## Results for films with (010) faces: mean nearest-neighbour distance, surface energy, ionisation energy and minimum direct gap

Calculated mean nearest-neighbour distance, surface energy, ionisation energy and minimum direct gap are given for 10 films with (010) faces. The calculations used r2SCAN and were run in VASP.

```
crystal           crystal structure    film  mean nearest-neighbour distance (Å)  surface energy (J/m²)  ionisation energy (eV)  minimum direct gap (eV)
Nb2O5(010)                     Pmmn  13.0 Å                                1.860                    0.8                     6.1                      2.6
GaIn2P3(010)                   Imm2  12.1 Å                                2.430                    0.8                     5.3                      1.5
Ga3As2P(010)                   Imm2  11.8 Å                                2.384                    0.7                     5.2                      1.7
Al2In3As3P2(010)                 Cm   8.3 Å                                2.433                    0.7                     5.5                      1.8
AlIn2As3(010)                  Imm2  12.6 Å                                2.521                    0.6                     5.2                      1.3
GaAlSb2(010)                 Pmc2_1  15.0 Å                                2.646                    0.6                     4.8                      1.0
BaCl2(010)                     Pnma   7.0 Å                                3.020                    0.4                     7.3                      5.9
Zn2BeTeS2(010)                 Imm2   3.9 Å                                2.217                    0.4                     4.9                      2.4
Ge2TeSe(010)                     Cm   8.1 Å                                2.589                    0.3                     5.1                      1.2
BiSeI(010)                     Pnma   8.5 Å                                2.774                    0.2                     6.1                      2.2
```

In this table the mean nearest-neighbour distance is largest for BaCl2(010) and smallest for Nb2O5(010), with values of 3.020 Å and 1.860 Å. The mean nearest-neighbour distance and the surface energy broadly move in opposite directions: a larger mean nearest-neighbour distance usually comes with a lower surface energy. The tendency does not hold for Al2In3As3P2(010) compared with Zn2BeTeS2(010). With a larger mean nearest-neighbour distance (2.433 Å, against 2.217 Å for Zn2BeTeS2(010)), Al2In3As3P2(010) has a higher surface energy, 0.7 J/m² against 0.4 J/m².